### The formation energy and lattice parameter a of crystals of space group P3_221

MACE was used to compute the formation energy and lattice parameter a of 7 crystals of space group P3_221 with MACE-MPA-0. The table collects the results.

| crystal | formation energy (eV/atom) | a (Å) |
|---|---|---|
| HgSe | -0.18 | 4.493 |
| CO2 | -0.91 | 4.072 |
| AlNO4 | -1.11 | 4.506 |
| AlBiO4 | -1.65 | 5.249 |
| GeO2 | -1.79 | 5.109 |
| SiO2 | -2.97 | 5.018 |
| TiO2 | -3.18 | 5.698 |

- At the top for lattice parameter a stands TiO2, with 5.698 Å. At the bottom stands CO2, with 4.072 Å.
- As a rule, the lattice parameter a goes down as the formation energy goes up. It is a tendency, not a law.
- AlBiO4 and SiO2 go against the trend. The formation energy is -1.65 eV/atom for AlBiO4 and -2.97 eV/atom for SiO2. But the lattice parameter a is 5.249 Å for AlBiO4 and 5.018 Å for SiO2, so it is larger for AlBiO4.
- The series CO2 4.072 Å, SiO2 5.018 Å, GeO2 5.109 Å swaps one element for the next one down its group. The lattice parameter a increases at each step.